Maximum atomic spin moment and gap between filled and empty levels of point defects in crystals that contain silicon

Below are the maximum atomic spin moment and gap between filled and empty levels of 18 point defects in crystals that contain silicon. They come from r2SCAN calculations in VASP.

\begin{tabular}{lrrrr}
\hline
crystal & crystal structure & defect & max. spin moment of an atom (μB) & gap between filled and empty levels (eV) \\
\hline
CrSi2 & P6\_222 & Si vacancy, cell of 26 atoms & 1.025 & 0.0 \\
Si3N4 & P31c & Cd-doped, cell of 28 atoms & 0.385 & 0.0 \\
Si3SnO8 & Cmmm & Si vacancy (site 2 of 2), cell of 23 atoms & 0.568 & 0.0 \\
Na2CdSiO4 & C222\_1 & Ga-doped, cell of 32 atoms & 0.157 & 0.0 \\
SiGe & R3m & 25\% Mn, +2.4\% biaxial strain in the (0001) plane & 3.562 & 0.0 \\
HfSi4C5 & I-4 & B-doped, cell of 40 atoms & 0.179 & 0.0 \\
K6Si2O7 & P2\_1/c & K vacancy (site 1 of 3), cell of 29 atoms & 0.102 & 0.0 \\
Si3GeO8 & C2 & Ga-doped, cell of 24 atoms & 0.168 & 0.0 \\
SiC & R3m & 3.12\% Li & 0.353 & 0.1 \\
Si3Ge3N8 & C2 & Sb-doped, cell of 28 atoms & 0.191 & 0.2 \\
SiCO4 & P2\_1 & Ga-doped, cell of 24 atoms & 0.508 & 0.5 \\
SiSn6O8 & F-43m & Ga-doped, cell of 30 atoms & 0.344 & 0.6 \\
MgSiP2O8 & Amm2 & P vacancy (site 2 of 2), cell of 23 atoms & 0.715 & 0.6 \\
MgSiO3 & Cmcm & 25\% Bi & 0.410 & 0.8 \\
Si5GeN8 & I-4 & N interstitial, cell of 29 atoms & 0.385 & 0.9 \\
Li2SiO3 & Cmc2\_1 & Li-on-Si antisite, cell of 48 atoms & 0.998 & 0.9 \\
SiGeO4 & Cmmm & 12.5\% N, −1\% biaxial strain in the (001) plane & 0.609 & 1.0 \\
SrSiO3 & C2/c & Sb-doped, cell of 30 atoms & 0.268 & 1.3 \\
\hline
\end{tabular}

The maximum atomic spin moment ranges from 0.102 μB for the K vacancy in K6Si2O7 to 3.562 μB for SiGe with 25% Mn. Here, knowing the gap between filled and empty levels says little about the maximum atomic spin moment.